Computed values of change in volume per atom and distance to the site's neighbours, point defects in crystals that contain silicon

For 8 point defects in crystals that contain silicon, we calculated the change in volume per atom and distance to the site's neighbours with r2SCAN, using the unnamed plane-wave code. The results are collected in the following table.

| crystal | crystal structure | defect | change in volume (%) | mean distance to neighbours (Å) |
|---|---|---|---|---|
| Si3GeO8 | P2/m | Bi-doped, cell of 48 atoms | 5.090 | 2.1082 |
| SiSn | Cm | 25% Ga | −6.253 | 2.4707 |
| Si2GeC | P6_3mc | B-doped, cell of 32 atoms | 0.653 | 2.0562 |
| CoNi3Si4 | R3 | 6.25% Al | 0.434 | 2.5682 |
| MoSi7C8 | R3m | 12.5% N | −0.890 | 1.8922 |
| SiGe13 | R3m | 7.69% Ga | 0.218 | 2.4644 |
| HfPtSi | Pnma | Ta-doped, cell of 24 atoms | −0.850 | 3.0116 |
| Co3PdSi3Ge | R3 | 16.7% Al | 5.033 | 2.6547 |

In this table, the distance to the site's neighbours and the change in volume per atom show no clear relation. Compare SiSn with 25% Ga and SiGe13 with 7.69% Ga: with a distance to the site's neighbours of 2.4707 Å and 2.4644 Å, they are very close, yet the change in volume per atom is −6.253 % for one and 0.218 % for the other.